The table below lists the elastic constant C13, electron–phonon coupling constant and formation energy of 17 crystals that contain titanium. All values were calculated with PBEsol in the unnamed plane-wave code.

\begin{tabular}{lrrrr}
\hline
crystal & structure & C13 (GPa) & electron–phonon coupling λ & formation energy (eV/atom) \\
\hline
TiIr3 & I4/mmm & 229 & 0.467 & -0.599 \\
Ti3W5 & R32 & 207 & 0.623 & 0.055 \\
TiMo3N4 & P-6m2 & 206 & 0.696 & -0.882 \\
TiTaRe2 & P4mm & 192 & 0.269 & -0.210 \\
TiNb2C3 & P-3m1 & 178 & 0.606 & -0.751 \\
TiWN & I4\_1md & 177 & 0.463 & -0.893 \\
Ti2Al2Cu2PdPt & P-4m2 & 162 & 0.453 & -0.642 \\
TiAlIr & I4mm & 152 & 0.467 & -0.726 \\
TiTaCo6 & P-6m2 & 150 & 0.294 & -0.263 \\
TiNb4CN4 & P3m1 & 126 & 0.345 & -1.171 \\
ZrTi2WC4 & I-4m2 & 124 & 0.819 & -0.696 \\
TiWGe & I4mm & 123 & 0.384 & -0.263 \\
HfTi3CN3 & P4mm & 117 & 0.692 & -1.668 \\
ZrHf2TiN4 & I4/mmm & 115 & 0.850 & -1.875 \\
TiNbAlC & P-6m2 & 96 & 0.218 & -0.705 \\
TiAl2Ag & I-4m2 & 82 & 0.504 & -0.190 \\
Ti4Al3 & P6/mmm & 61 & 0.276 & -0.365 \\
\hline
\end{tabular}

For this set of crystals, knowing the elastic constant C13 says little about the electron–phonon coupling constant. The elastic constant C13 spans from 61 GPa for Ti4Al3 to 229 GPa for TiIr3.